Crystals of space group P-3m1 that contain silicon: lattice parameter a and density

Calculated values (CHGNet 0.3.0, the chgnet package) of the lattice parameter a and density for 8 crystals of space group P-3m1 that contain silicon follow.

```
crystal	a (Å)	density (g/cm³)
Co2PdSi6	3.8032	5.255
SrAl2Si2	4.2372	2.859
SiSn	4.2720	4.411
Si5Ge	3.8744	2.820
SiGe	3.9295	3.797
Fe2Si	3.9441	7.148
HfSiO4	5.5685	3.317
Sr2MnSiO6	5.4877	4.707
```

The largest lattice parameter a in the table belongs to HfSiO4 (5.5685 Å), the smallest to Co2PdSi6 (3.8032 Å). In this table, lattice parameter a and density show no clear relation. SiGe (lattice parameter a 3.9295 Å) and Fe2Si (lattice parameter a 3.9441 Å) are close in lattice parameter a but differ clearly in density, 3.797 g/cm³ against 7.148 g/cm³.